Listed below are 11 crystals of four elements with their Young's modulus, elastic constant C33 and formation energy, calculated in UPET at the PET-OMat-S level.

```
crystal      structure  Young's modulus (GPa)  C33 (GPa)  formation energy (eV/atom)
NbRu4MoC6        P-6m2                 330.57     733.07                       0.321
MnFePd9Pt         P3m1                 147.09     253.82                      −0.136
Cd2Hg2Te3Se       P3m1                  34.76      60.97                      −0.308
MgCu4SeS4          R3m                  37.66     105.75                      −0.382
GaBPN             P3m1                 270.87     426.05                      −0.424
ZrTaCoSi2        I-4m2                 146.75     300.77                      −0.476
LiSnTeSe           R3m                  48.44      53.81                      −0.595
Mg6SbPN2        P4/mmm                 141.33     148.02                      −0.679
Al5Ga2InN8       P-42m                 270.38     256.98                      −1.001
ZrNb5CN5          P3m1                 396.17     563.31                      −1.056
ZrNb4AlN6         P3m1                 295.89     396.97                      −1.090
```

Ordering the crystals by elastic constant C33 shows that the Young's modulus is generally higher where the elastic constant C33 is higher. The tendency does not hold for NbRu4MoC6 compared with ZrNb5CN5. Although the elastic constant C33 of NbRu4MoC6 is higher, at 733.07 GPa against 563.31 GPa, its Young's modulus of 330.57 GPa is lower than the 396.17 GPa of ZrNb5CN5.

ZrNb5CN5 shows the highest Young's modulus in the table, 396.17 GPa. The lowest Young's modulus, 34.76 GPa, belongs to Cd2Hg2Te3Se. The 3 crystals that contain selenium have a mean Young's modulus of 40.29 GPa, the others a mean of 249.88 GPa.